The band gap and effective hole mass given here for 9 crystals that contain chlorine are computed values. They come from r2SCAN+D3(BJ) calculations carried out with GPAW. Before these calculations, all structures had been relaxed with PBEsol. The mean atomic mass is given for reference. It is obtained from the formula, not from the calculations.

```
crystal	structure	mean atomic mass (u)	band gap (eV)	hole mass (mₑ)
KCl	rock salt	37.3	5.953	1.694
K4BrCl3	Pm-3m	42.8	5.649	1.576
K2BrCl	P4/mmm	48.4	5.440	1.459
K4Br3Cl	Pm-3m	53.9	5.287	1.420
BaSrCl4	P4/mmm	61.1	5.639	1.106
SrCl2	fluorite	52.8	5.989	1.055
Cu4BrCl3	P3m1	55.1	1.017	0.962
Cu4I3Cl	P-43m	83.8	1.415	0.541
Cs2Ge2Br3Cl3	Cm	75.7	0.968	0.093
```

Of all crystals listed, KCl has the largest effective hole mass (1.694 mₑ). Cs2Ge2Br3Cl3 has the smallest effective hole mass (0.093 mₑ). Crystals with a larger effective hole mass tend to have a lower mean atomic mass. The trend is not strict. Compare K4Br3Cl with SrCl2. The effective hole mass is 1.420 mₑ for K4Br3Cl and 1.055 mₑ for SrCl2. The mean atomic mass, however, is 53.9 u for K4Br3Cl and 52.8 u for SrCl2, so that of K4Br3Cl is higher.